The bulk modulus and Poisson's ratio of crystals of space group P2/m

The following data cover 8 crystals of space group P2/m. Their bulk modulus and Poisson's ratio were calculated with SevenNet-0+D3(BJ), using SevenNet. Unlike the other values, the mean atomic mass is fixed by the formula and was not calculated.

| crystal | bulk modulus (GPa) | mean atomic mass (u) | Poisson's ratio |
|---|---|---|---|
| Mg2Br3Cl | 16.55 | 54 | 0.263 |
| ZnCdCl4 | 20.74 | 53 | 0.294 |
| MgZnCl4 | 21.58 | 39 | 0.276 |
| TaSbF8 | 25.14 | 45 | 0.242 |
| ZrHfSe4 | 35.50 | 98 | 0.272 |
| In4Se3S3 | 39.12 | 79 | 0.367 |
| BiSbTe3 | 43.13 | 143 | 0.361 |
| BiSbTeSe2 | 44.16 | 123 | 0.355 |

There is a general tendency for a higher mean atomic mass to be accompanied by a higher bulk modulus. Mg2Br3Cl is an exception: its mean atomic mass is higher than that of MgZnCl4 (54 u against 39 u), yet its bulk modulus is lower (16.55 GPa against 21.58 GPa). The highest bulk modulus in the table belongs to BiSbTeSe2, at 44.16 GPa, and the lowest to Mg2Br3Cl, at 16.55 GPa. Taking the 3 crystals that contain chlorine separately gives a mean bulk modulus of 19.62 GPa, while the remaining crystals average 37.41 GPa.